### Change in volume per atom and distance to the site's neighbours for a set of sulfur-doped crystals that contain nitrogen

Below, 12 sulfur-doped crystals that contain nitrogen are listed together with their change in volume per atom and distance to the site's neighbours. All values were obtained from calculations with PBE in the unnamed code.

| crystal | crystal structure | defect | change in volume (%) | mean distance to neighbours (Å) |
|---|---|---|---|---|
| MgZnSi2N4 | P2_1 | S-doped, cell of 32 atoms | 5.053 | 2.22 |
| GaIn5N6 | Pmm2 | S-doped, cell of 24 atoms | 4.985 | 2.51 |
| Sn3N4 | P31c | S-doped, cell of 28 atoms | 4.673 | 2.49 |
| Sc5InN6 | P2/m | S-doped, cell of 24 atoms | 4.319 | 2.47 |
| ScAlGa4N6 | Cm | S-doped, cell of 36 atoms | 3.959 | 2.35 |
| Al3GaIn2N6 | P3m1 | S-doped, cell of 36 atoms | 3.946 | 2.33 |
| Mg2SiSnN4 | I-4 | S-doped, cell of 40 atoms | 3.851 | 2.22 |
| Hf5C2N3 | R-3m | S-doped, cell of 30 atoms | 3.116 | 2.51 |
| Zr4HfTiN6 | Cm | S-doped, cell of 36 atoms | 2.894 | 2.45 |
| Sc5PN4 | R-3m | S-doped, cell of 40 atoms | 2.403 | 2.44 |
| YSc3InN5 | R3m | S-doped, cell of 40 atoms | 2.341 | 2.46 |
| HfN | rock salt | S-doped, cell of 54 atoms | 1.731 | 2.45 |

The largest change in volume per atom in the table is found for S-doped MgZnSi2N4 (5.053 %), the smallest for S-doped HfN (1.731 %). The distance to the site's neighbours shows no clear dependence on the change in volume per atom among these crystals.